# Calculated minimum direct gap, ionisation energy and mean nearest-neighbour distance for films that contain oxygen

In this example, VASP 6.6.1 and PBE were used to calculate the minimum direct gap, ionisation energy and mean nearest-neighbour distance for 10 films that contain oxygen, and the results are collected in the table below.

| crystal | crystal structure | film | minimum direct gap (eV) | ionisation energy (eV) | mean nearest-neighbour distance (Å) |
|---|---|---|---|---|---|
| Na2Ag2TeO(100) | Cmm2 | 8.2 Å | 1.52 | 3.718 | 2.24 |
| Lu2O3(0001) | P-3m1 | 17.3 Å | 3.95 | 6.590 | 2.22 |
| Mg3SeO2(11-20) | P-3m1 | 6.6 Å | 0.72 | 4.440 | 2.09 |
| CsLiTeO4(100) | I-4 | 15.1 Å | 2.58 | 6.742 | 2.03 |
| TiSnPb2O6(010) | Amm2 | 8.0 Å | 2.33 | 5.343 | 2.02 |
| Cu3AuSO(11-20) | R3m | 6.6 Å | 1.04 | 5.193 | 2.01 |
| LuNbO4(001) | P2_1 | 10.7 Å | 2.63 | 3.812 | 2.01 |
| ScGaO3(11-20) | R-3 | 10.4 Å | 3.07 | 6.556 | 1.96 |
| CaWO4(001) | I4_1/a | 11.5 Å | 3.94 | 7.608 | 1.91 |
| TaNbO5(010) | P2_1/m | 9.6 Å | 2.10 | 6.220 | 1.88 |

Among these crystals, Lu2O3(0001) has the largest minimum direct gap (3.95 eV). The smallest value, 0.72 eV, is found for Mg3SeO2(11-20). Next, compare ionisation energy and minimum direct gap. In this table, a higher ionisation energy usually goes along with a larger minimum direct gap. Not every pair follows it. Compare TaNbO5(010) and LuNbO4(001): the ionisation energy of TaNbO5(010) is 6.220 eV, that of LuNbO4(001) is 3.812 eV, but for the minimum direct gap we find 2.10 eV for TaNbO5(010) and 2.63 eV for LuNbO4(001), so the minimum direct gap of TaNbO5(010) is smaller.